### Calculated volume per atom, density and effective hole mass for crystals that contain phosphorus

Calculations with r2SCAN in VASP 6.6.1 supplied the volume per atom, density and effective hole mass for the 8 crystals that contain phosphorus listed here. The mean atomic mass in the table is not a result of the calculations. It follows directly from the chemical formula.

| crystal | volume per atom (Å³) | density (g/cm³) | mean atomic mass (u) | hole mass (mₑ) |
|---|---|---|---|---|
| Al5P4N (Imm2) | 18.0 | 2.515 | 27.28 | 0.438 |
| Cu3PS3 (R3c) | 17.4 | 4.333 | 45.40 | 0.641 |
| Al5SbAs3P (Cm) | 23.6 | 3.612 | 51.24 | 0.363 |
| Zn4SiSn3P8 (C2) | 21.6 | 4.290 | 55.85 | 0.230 |
| AlGa3TlP5 (R3m) | 21.6 | 4.578 | 59.54 | 0.267 |
| Ga5InAs5P (P1) | 23.2 | 5.188 | 72.42 | 0.127 |
| GaIn2AsP2 (Cc) | 24.6 | 4.912 | 72.71 | 0.161 |
| Cd2GeSnAsP3 (P1) | 24.7 | 4.918 | 73.00 | 0.146 |

Among these crystals, Cu3PS3 has the largest effective hole mass, at 0.641 mₑ, and Ga5InAs5P the smallest, at 0.127 mₑ. Where the effective hole mass is larger, the mean atomic mass is generally lower. One departure from the rule concerns Cu3PS3 and Al5P4N. Although Cu3PS3 has the larger effective hole mass (0.641 mₑ, compared with 0.438 mₑ), its mean atomic mass of 45.40 u is higher than the 27.28 u of Al5P4N. Whether all of these crystals can be prepared is not something these calculations can settle, and several of them have so far existed only in theory.